This table holds calculated maximum shift of a host atom and defect formation energy for 9 point defects in crystals that contain zinc. The method was MACE-MPA-0+D3(BJ), and the program MACE 0.3.16.

| crystal | crystal structure | defect | max. shift of a host atom (Å) | defect formation energy (eV) |
|---|---|---|---|---|
| Zn4CdS5 | R3m | Zn vacancy (site 4 of 4), cell of 29 atoms | 0.1 | 3.964 |
| Mg3ZnO4 | Pm-3m | Mg vacancy, cell of 31 atoms | 0.1 | 6.645 |
| Mg3Zn5O8 | Cm | Mg-on-Zn antisite (site 1 of 4), cell of 32 atoms | 0.0 | -2.549 |
| MgZnO2 | P3m1 | O vacancy (next to 1 Mg and 3 Zn), cell of 31 atoms | 0.2 | 4.944 |
| Zn2CdHg3Se3S3 | P31m | S-on-Se antisite, cell of 36 atoms | 0.1 | -0.157 |
| InGaZnO4 | R3m | Zn interstitial, cell of 29 atoms | 0.7 | 3.087 |
| MgZn2O3 | Cmc2_1 | O interstitial, cell of 25 atoms | 1.0 | 1.429 |
| LiNbZnO4 | P4_122 | O interstitial, cell of 29 atoms | 0.8 | 1.177 |
| ZnSiO3 | R32 | Zn-on-Si antisite, cell of 40 atoms | 0.3 | 5.324 |

Within this set, the maximum shift of a host atom gives no clear indication of the defect formation energy. Of all entries, the O interstitial in MgZn2O3 has the largest maximum shift of a host atom (1.0 Å) and the Mg-on-Zn antisite in Mg3Zn5O8 the smallest (0.0 Å).